Calculations with PBEsol in GPAW 26.7.0 gave mean nearest-neighbour distance, lattice parameter c and band gap for 10 crystals of space group P6_3/mmc that contain bromine. The results are listed below. The column for mean atomic mass is not a result of the calculations. It is taken from the formula.

\begin{tabular}{lrrrr}
\hline
crystal & mean atomic mass (u) & mean nearest-neighbour distance (Å) & c (Å) & band gap (eV) \\
\hline
CsHfBr3 & 110.22 & 2.92 & 5.656 & 0.00 \\
CuBr & 71.72 & 2.37 & 5.786 & 0.37 \\
CsTiBr3 & 84.10 & 2.84 & 5.811 & 0.00 \\
CsScBr3 & 83.52 & 2.92 & 6.131 & 0.00 \\
RbZnBr3 & 78.11 & 2.81 & 6.307 & 3.04 \\
CsZnBr3 & 87.60 & 2.83 & 6.332 & 3.25 \\
CsMgBr3 & 79.39 & 2.89 & 6.471 & 4.10 \\
CsCdBr3 & 97.01 & 2.97 & 6.697 & 2.85 \\
CsHgBr3 & 114.64 & 3.02 & 6.844 & 1.67 \\
CsBr & 106.41 & 3.53 & 7.146 & 4.17 \\
\hline
\end{tabular}

Going down the group, the band gap falls steadily: CsZnBr3 3.25 eV, CsCdBr3 2.85 eV, CsHgBr3 1.67 eV. Where the band gap is larger, the lattice parameter c is mostly larger too. Compare CsZnBr3 and CsHgBr3. For CsZnBr3, the band gap is 3.25 eV, for CsHgBr3 it is 1.67 eV. So the band gap of CsZnBr3 is larger. But the lattice parameter c of CsZnBr3, 6.332 Å, is smaller than that of CsHgBr3, 6.844 Å.